### Calculated Young's modulus and effective hole mass for crystals of four elements

Below you'll find the Young's modulus and effective hole mass of 6 crystals of four elements. Everything was calculated in SIESTA 5.4.2 at the PBE+D3 level.

```
crystal	Young's modulus (GPa)	hole mass (mₑ)
In2Ag3BiO6 (C2/m)	60.4	1.7
NaAgBrCl (R3m)	25.0	1.2
Mg2CdHg2S5 (I-4m2)	39.6	0.4
Li2Ag2TeSe (P4mm)	34.3	0.3
InAgTeS (I2_12_12_1)	32.5	0.2
Al3InSb2As2 (Cmm2)	78.5	0.2
```

There's no obvious trend connecting effective hole mass with Young's modulus in these data. The 3 crystals that contain indium have a mean Young's modulus of 57.1 GPa, the rest 33.0 GPa.